# Calculated Fermi velocity, formation energy, density of states near the Fermi level and mean nearest-neighbour distance for crystals that contain titanium

We calculated the Fermi velocity, formation energy, density of states near the Fermi level and mean nearest-neighbour distance of 8 crystals that contain titanium with revPBE, using SIESTA 5.4.2. The results are summarized in the table.

\begin{tabular}{lrrrr}
\hline
crystal & mean Fermi velocity (×10⁵ m/s) & formation energy (eV/atom) & DOS within 0.2 eV of the Fermi level (states/eV per atom) & mean nearest-neighbour distance (Å) \\
\hline
TiTaC2 (P4/mmm) & 6.9 & -0.86 & 0.30 & 2.2111 \\
TiN (zinc blende) & 4.9 & -1.51 & 0.45 & 2.0012 \\
TiCu (P4/nmm) & 3.6 & -0.13 & 0.62 & 2.6221 \\
TiAg (P4/nmm) & 3.7 & -0.05 & 0.62 & 2.8221 \\
TiGe (P4/nmm) & 4.2 & -0.39 & 0.65 & 2.5973 \\
TiAlCoCu (Pmmm) & 3.2 & -0.29 & 0.82 & 2.5487 \\
TiNbRu2 (P4/mmm) & 3.3 & -0.49 & 0.82 & 2.6986 \\
TiNbMo2 (P2/m) & 3.7 & -0.07 & 1.20 & 2.7495 \\
\hline
\end{tabular}

Of all entries, TiN shows the smallest mean nearest-neighbour distance, 2.0012 Å, while TiAg shows the largest, 2.8221 Å. In most cases, a crystal whose mean nearest-neighbour distance is larger also has a higher formation energy. One exception is TiNbRu2. Its mean nearest-neighbour distance of 2.6986 Å is larger than the 2.5487 Å of TiAlCoCu, but its formation energy, -0.49 eV/atom, is lower than that of TiAlCoCu, -0.29 eV/atom.